Mean nearest-neighbour distance, work function, density of states near the Fermi level and surface energy of films with (110) faces

With PBE in VASP 6.6.1, the mean nearest-neighbour distance, work function, density of states near the Fermi level and surface energy were calculated for 7 films with (110) faces. The results are listed in the table.

| crystal | crystal structure | film | mean nearest-neighbour distance (Å) | work function (eV) | DOS within 0.2 eV of the Fermi level (states/eV per atom) | surface energy (J/m²) |
|---|---|---|---|---|---|---|
| NiRu(110) | P4/mmm | 5.5 Å | 2.54 | 4.8 | 1.68 | 2.5 |
| Ta(110) | bcc | 9.4 Å | 2.78 | 4.8 | 1.32 | 2.3 |
| CoNiSi(110) | half-Heusler | 9.5 Å | 2.30 | 4.7 | 1.41 | 1.7 |
| AlNi(110) | CsCl type | 22.5 Å | 2.49 | 4.8 | 0.45 | 1.6 |
| MgPd(110) | CsCl type | 9.0 Å | 2.72 | 4.1 | 0.43 | 1.1 |
| AlPt(110) | P4/mmm | 9.1 Å | 2.62 | 4.8 | 0.32 | 0.8 |
| CsRb(110) | CsCl type | 16.3 Å | 5.07 | 2.1 | 1.01 | 0.1 |

At the top of the range in surface energy stands NiRu(110), with 2.5 J/m². At the bottom stands CsRb(110), with 0.1 J/m². A tendency is seen between density of states near the Fermi level and surface energy. Where the density of states near the Fermi level is higher, the surface energy is mostly higher too. CsRb(110) is an exception. Its density of states near the Fermi level is higher than that of MgPd(110) (1.01 states/eV per atom against 0.43 states/eV per atom). Yet its surface energy, 0.1 J/m², is lower than that of MgPd(110), 1.1 J/m². Of these crystals, 3 contain nickel. Their mean surface energy is 1.9 J/m². For the others, it is 1.1 J/m².